Germanium vacancies in crystals that contain germanium: maximum shift of a host atom, defect formation energy and outward shift of the neighbours

Below are the maximum shift of a host atom, defect formation energy and outward shift of the neighbours of 12 germanium vacancies in crystals that contain germanium. All values come from calculations with PET-OMat-S in UPET.

```json
[
  {"crystal": "PbGeO3", "crystal structure": "R3c", "defect": "Ge vacancy, cell of 29 atoms", "max. shift of a host atom (Å)": 0.6, "defect formation energy (eV)": 4.71, "mean outward shift of neighbours (Å)": 0.226},
  {"crystal": "GeSnO4", "crystal structure": "Pmn2_1", "defect": "Ge vacancy, cell of 23 atoms", "max. shift of a host atom (Å)": 0.4, "defect formation energy (eV)": 10.79, "mean outward shift of neighbours (Å)": 0.152},
  {"crystal": "SiGeSnN4", "crystal structure": "Cm", "defect": "Ge vacancy (6-fold site), cell of 27 atoms", "max. shift of a host atom (Å)": 0.3, "defect formation energy (eV)": 5.82, "mean outward shift of neighbours (Å)": 0.101},
  {"crystal": "Ge7Te4SeS2", "crystal structure": "Cm", "defect": "Ge vacancy (site 6 of 7), cell of 41 atoms", "max. shift of a host atom (Å)": 0.5, "defect formation energy (eV)": 0.03, "mean outward shift of neighbours (Å)": 0.085},
  {"crystal": "Ti2SiGe", "crystal structure": "Pmmm", "defect": "Ge vacancy, cell of 31 atoms", "max. shift of a host atom (Å)": 0.1, "defect formation energy (eV)": 2.00, "mean outward shift of neighbours (Å)": -0.041},
  {"crystal": "Ti4Si3Ge", "crystal structure": "Fmmm", "defect": "Ge vacancy, cell of 31 atoms", "max. shift of a host atom (Å)": 0.1, "defect formation energy (eV)": 1.79, "mean outward shift of neighbours (Å)": -0.048},
  {"crystal": "Co4Si3Ge", "crystal structure": "R3", "defect": "Ge vacancy, cell of 31 atoms", "max. shift of a host atom (Å)": 0.1, "defect formation energy (eV)": 1.28, "mean outward shift of neighbours (Å)": -0.051},
  {"crystal": "Ge", "crystal structure": "R-3m", "defect": "Ge vacancy, +1.6% biaxial strain in the (111) plane, cell of 31 atoms", "max. shift of a host atom (Å)": 0.4, "defect formation energy (eV)": 2.57, "mean outward shift of neighbours (Å)": -0.265},
  {"crystal": "Si3Ge3SnC", "crystal structure": "R3m", "defect": "Ge vacancy (site 1 of 3), cell of 31 atoms", "max. shift of a host atom (Å)": 0.3, "defect formation energy (eV)": 2.71, "mean outward shift of neighbours (Å)": -0.280},
  {"crystal": "SiGeO4", "crystal structure": "I-4", "defect": "Ge vacancy, cell of 29 atoms", "max. shift of a host atom (Å)": 1.0, "defect formation energy (eV)": 9.52, "mean outward shift of neighbours (Å)": -0.301},
  {"crystal": "SiGe", "crystal structure": "wurtzite", "defect": "Ge vacancy, cell of 35 atoms", "max. shift of a host atom (Å)": 0.3, "defect formation energy (eV)": 3.54, "mean outward shift of neighbours (Å)": -0.301},
  {"crystal": "Si3Ge4Sn", "crystal structure": "Pm", "defect": "Ge vacancy (next to 3 Ge and 1 Si), cell of 31 atoms", "max. shift of a host atom (Å)": 2.1, "defect formation energy (eV)": 1.04, "mean outward shift of neighbours (Å)": -0.581}
]
```

At 0.226 Å, the outward shift of the neighbours of the Ge vacancy in PbGeO3 is the largest in the set. That of the Ge vacancy in Si3Ge4Sn, −0.581 Å, is the smallest. Across this set, the defect formation energy does not follow the outward shift of the neighbours in any clear way. On average, the outward shift of the neighbours is −0.188 Å for the 8 crystals that contain silicon and 0.050 Å for the rest. Defect energies here refer to neutral defects, with atoms exchanged with the pure elements.